Below are the density, formation energy and lattice parameter a of 9 crystals of space group P3m1 that contain carbon. They were calculated, not measured. The method was r2SCAN, and the program was the unnamed code. The column of mean atomic mass was not calculated. It is derived from each formula.

| crystal | density (g/cm³) | formation energy (eV/atom) | a (Å) | mean atomic mass (u) |
|---|---|---|---|---|
| TaNb5CN5 | 9.28 | -1.0338 | 3.136 | 61 |
| Ge2Sn3C | 5.83 | 0.4848 | 4.085 | 86 |
| TaWMoC3 | 12.94 | -0.1395 | 3.105 | 83 |
| TaNbSi2C4 | 6.39 | -0.0836 | 3.226 | 47 |
| HfSiSnC | 7.43 | 0.5972 | 3.341 | 84 |
| Nb4As3C | 7.85 | -0.5083 | 3.348 | 76 |
| Ta2V3MoC6 | 9.51 | -0.4964 | 3.052 | 57 |
| Hf3Ta3Al2C4 | 11.51 | -0.7988 | 3.201 | 98 |
| NbWSi2C4 | 6.67 | 0.0454 | 3.146 | 48 |

Sorted by lattice parameter a, the table starts with Ta2V3MoC6 at 3.052 Å. It ends with Ge2Sn3C at 4.085 Å. Where the density is higher, the lattice parameter a is mostly smaller. Compare Nb4As3C with TaNbSi2C4. Nb4As3C has the higher density of the two, 7.85 g/cm³ against 6.39 g/cm³. Its lattice parameter a is still larger, 3.348 Å against 3.226 Å. This pair is an exception. The mean lattice parameter a is 3.144 Å for the 5 crystals that contain tantalum. For the rest it is 3.480 Å.